# Densities of states near the Fermi level across crystals that contain silicon

For 10 crystals that contain silicon, the table gives densities of states near the Fermi level. Everything in it was computed with PBEsol in FLEUR. The structures themselves come from an earlier relaxation with LDA, not with the method used here. The mean atomic mass column comes straight from the formula, not from the calculations.

| crystal | mean atomic mass (u) | DOS within 0.2 eV of the Fermi level (states/eV per atom) |
|---|---|---|
| Co2NiSi6 (P-3m1) | 38 | 0.22 |
| SiGe (I-4m2) | 50 | 0.36 |
| CoNiSiGe (Pmn2_1) | 55 | 0.35 |
| ZrTiSiGe (Pmm2) | 60 | 0.40 |
| ZrTiSiGe (Pm) | 60 | 0.27 |
| SiSe2 (rutile) | 62 | 0.22 |
| SiSn (I-4m2) | 73 | 0.39 |
| FeCoIrSi (F-43m) | 84 | 1.11 |
| TiWSi (Cmcm) | 87 | 0.75 |
| ZrTa3Si4 (Pmm2) | 93 | 0.44 |

Broadly, the crystals with a higher density of states near the Fermi level are the ones with a higher mean atomic mass, though there are exceptions. A case that breaks the pattern is SiGe. Its density of states near the Fermi level is higher than that of SiSe2 (0.36 states/eV per atom vs. 0.22 states/eV per atom), and still its mean atomic mass is lower, 50 u against 62 u for SiSe2.